Using SIESTA with LDA, we calculated the net spin moments per atom of 9 crystals that contain manganese. Here are the numbers. We took structures that had already been relaxed with PBE. The mean atomic mass in the table comes straight from the formula, not from the calculations.

```json
[
  {"crystal": "Mn2Ni6Pd3Pt", "structure": "Pmm2", "net moment per atom (μB)": 1.00, "mean atomic mass (u)": 81.36},
  {"crystal": "SrMnFeBiO6", "structure": "R3", "net moment per atom (μB)": 0.79, "mean atomic mass (u)": 50.34},
  {"crystal": "Mn3AgN", "structure": "Pm-3m", "net moment per atom (μB)": 1.91, "mean atomic mass (u)": 57.34},
  {"crystal": "MnNi4Cu3", "structure": "I4/mmm", "net moment per atom (μB)": 0.56, "mean atomic mass (u)": 60.04},
  {"crystal": "Mn3FeNi4", "structure": "Cmmm", "net moment per atom (μB)": 2.03, "mean atomic mass (u)": 56.93},
  {"crystal": "MnO", "structure": "R-3m", "net moment per atom (μB)": 0.00, "mean atomic mass (u)": 35.47},
  {"crystal": "MnNi2Sn", "structure": "Heusler", "net moment per atom (μB)": 1.01, "mean atomic mass (u)": 72.76},
  {"crystal": "Mn2Sb", "structure": "P4/nmm", "net moment per atom (μB)": 0.00, "mean atomic mass (u)": 77.21},
  {"crystal": "MnZnPd4", "structure": "P2_1/m", "net moment per atom (μB)": 0.76, "mean atomic mass (u)": 91.00}
]
```

Comparing the net spin moment per atom with the mean atomic mass across the table shows no clear pattern.